## Point defects in crystals that contain phosphorus compared by maximum shift of a host atom and outward shift of the neighbours

The following table gives calculated values of maximum shift of a host atom and outward shift of the neighbours for 14 point defects in crystals that contain phosphorus. All values were obtained with PBEsol in GPAW 26.7.0.

| crystal | crystal structure | defect | max. shift of a host atom (Å) | mean outward shift of neighbours (Å) |
|---|---|---|---|---|
| Al6AsP5 | P3m1 | P vacancy (site 2 of 5), cell of 47 atoms | 0.56 | −0.206 |
| NbSiP | P4/nmm | Si vacancy, cell of 23 atoms | 0.11 | −0.040 |
| BP | zinc blende | B vacancy, cell of 31 atoms | 0.01 | −0.010 |
| AlIn5P6 | Cm | Al-on-In antisite (site 3 of 5), cell of 24 atoms | 0.14 | −0.122 |
| Al4AsP3 | Pm | As vacancy (site 1 of 2), cell of 31 atoms | 0.38 | −0.270 |
| TaNbP2 | Imm2 | Nb vacancy, cell of 35 atoms | 0.08 | −0.043 |
| AlBP2 | R3m | B vacancy, cell of 27 atoms | 1.73 | −0.299 |
| AlGa2As2P | P3m1 | Ga-on-As antisite (next to 3 Al and 1 Ga), cell of 24 atoms | 0.07 | 0.041 |
| FePO3 | R3m | P vacancy, cell of 39 atoms | 0.57 | 0.188 |
| B2PN | P3m1 | N vacancy, cell of 35 atoms | 1.73 | −0.386 |
| ZnSnAsP | P3m1 | Sn vacancy, cell of 35 atoms | 0.40 | −0.291 |
| LiFeP | P4/nmm | P vacancy, cell of 23 atoms | 0.13 | −0.131 |
| In2AsP | Pm | P-on-In antisite (site 6 of 6), cell of 24 atoms | 0.22 | −0.137 |
| NaPdPSe4 | I4/mcm | P-on-Pd antisite, cell of 28 atoms | 0.09 | 0.010 |

As a rule, though with some exceptions, the crystals with a larger outward shift of the neighbours are those with a smaller maximum shift of a host atom. The P vacancy in FePO3 departs from this trend. Its outward shift of the neighbours is larger than that of the P vacancy in LiFeP (0.188 Å against −0.131 Å), yet its maximum shift of a host atom is larger (0.57 Å against 0.13 Å). Of the crystals in the table, 3 contain boron. Their mean maximum shift of a host atom is 1.16 Å, while that of the remaining crystals is 0.25 Å.